### Density and mean nearest-neighbour distance across crystals that contain indium

We calculated the density and mean nearest-neighbour distance of 14 crystals that contain indium with GAM, using VASP, and collected the results in the table below. The mean atomic mass comes straight from the formula, not from the calculations.

| crystal | structure | density (g/cm³) | mean nearest-neighbour distance (Å) | mean atomic mass (u) |
|---|---|---|---|---|
| In2Ge2O7 | C2/m | 5.42 | 1.829 | 44.26 |
| In2Co6CN | Fm-3m | 8.78 | 2.085 | 60.93 |
| Co3InN | Pm-3m | 8.73 | 2.097 | 61.13 |
| Sc2Al3InN6 | P-3m1 | 4.97 | 2.140 | 30.81 |
| In2CuAgS4 | I-4 | 4.48 | 2.467 | 66.16 |
| GaIn6P7 | R3 | 4.55 | 2.509 | 69.68 |
| LiIn2AgS4 | I-4 | 3.91 | 2.516 | 59.09 |
| InCo4Sn2Sb | I4/mmm | 8.48 | 2.541 | 88.72 |
| InNi6Sn | P-6m2 | 9.26 | 2.583 | 73.21 |
| In2AsP | P3m1 | 4.88 | 2.619 | 83.88 |
| In6Sb2AsP3 | P3m1 | 4.92 | 2.658 | 91.69 |
| InS | I4/mmm | 3.96 | 2.701 | 73.44 |
| In2Ru | P4/mmm | 8.19 | 2.795 | 110.24 |
| InPd6Sn | Fm-3m | 10.68 | 2.883 | 109.01 |

Ordering the crystals by rising mean nearest-neighbour distance puts them roughly in order of rising mean atomic mass too. Compare Sc2Al3InN6 and In2Co6CN. The mean nearest-neighbour distance is 2.140 Å for Sc2Al3InN6 and 2.085 Å for In2Co6CN, so Sc2Al3InN6 has the larger mean nearest-neighbour distance. Still, its mean atomic mass of 30.81 u is lower than the 60.93 u of In2Co6CN. InPd6Sn has the largest mean nearest-neighbour distance in the table, at 2.883 Å. In2Ge2O7 has the smallest mean nearest-neighbour distance, at 1.829 Å.